### Calculated density, mean nearest-neighbour distance and band gap of crystals that contain oxygen

The table below lists the density, mean nearest-neighbour distance and band gap of 8 crystals that contain oxygen, calculated with PBE in CP2K 2026.2. The mean atomic mass is not a calculated result but follows directly from the chemical formula.

| crystal | density (g/cm³) | mean nearest-neighbour distance (Å) | band gap (eV) | mean atomic mass (u) |
|---|---|---|---|---|
| CaTi2PbO6 (I4mm) | 5.444 | 1.986 | 2.05 | 43.90 |
| Zr3HfO8 (I-42m) | 7.034 | 2.062 | 4.12 | 48.35 |
| Zr3HfO8 (Amm2) | 7.037 | 2.069 | 4.15 | 48.35 |
| Na4IrO4 (I4/m) | 4.736 | 2.094 | 0.00 | 38.69 |
| InAg7O4 (C2/m) | 6.644 | 2.124 | 0.00 | 77.83 |
| Zr2TiO6 (I4/mmm) | 5.678 | 2.167 | 1.43 | 36.26 |
| MgCd7O8 (Pm) | 5.880 | 2.175 | 0.00 | 58.70 |
| Ba2TiRuO6 (Fm-3m) | 6.510 | 2.183 | 0.00 | 51.96 |

Crystals with a larger band gap generally have a smaller mean nearest-neighbour distance. The tendency does not hold for Zr3HfO8 (Amm2) and CaTi2PbO6: Zr3HfO8 (Amm2) has the larger band gap of the two, 4.15 eV against 2.05 eV, but its mean nearest-neighbour distance, 2.069 Å, is larger than that of CaTi2PbO6, 1.986 Å.